Calculated degree of spin polarisation near the Fermi level, formation energy and net spin moment per atom of crystals that contain niobium

The following table covers 7 crystals that contain niobium. The degree of spin polarisation near the Fermi level, formation energy and net spin moment per atom given there were calculated in GPAW with PBEsol. I should add that the mean atomic mass comes from the formula, not from the calculations.

```
crystal      structure  degree of spin polarisation (%)  formation energy (eV/atom)  mean atomic mass (u)  net moment per atom (μB)
Ti2Nb2Cu5Ag       P4mm                              1.3                       0.029                    71                      0.05
TiNbSn2O6       P4/mmm                              4.6                      -2.141                    47                      0.02
TiNbAl3Co         Amm2                              9.8                      -0.342                    47                      0.12
NbMnSi2Pb2        C2/m                             22.8                       0.240                   103                      0.54
BaNbMnSb2        I-4m2                             29.4                      -0.347                   106                      0.43
TiNbO4            R-3m                             92.0                      -2.689                    34                      0.16
NbMn2RuO6           R3                             99.7                      -1.626                    40                      0.90
```

- At 99.7 %, the degree of spin polarisation near the Fermi level of NbMn2RuO6 is the highest in the table. That of Ti2Nb2Cu5Ag, at 1.3 %, is the lowest.
- The net spin moment per atom and the degree of spin polarisation near the Fermi level tend to rise together: crystals with a larger net spin moment per atom mostly show a higher degree of spin polarisation near the Fermi level.
- This does not hold for NbMnSi2Pb2 and TiNbO4. The net spin moment per atom of NbMnSi2Pb2 is larger, at 0.54 μB against 0.16 μB, but its degree of spin polarisation near the Fermi level is lower, at 22.8 % against 92.0 %.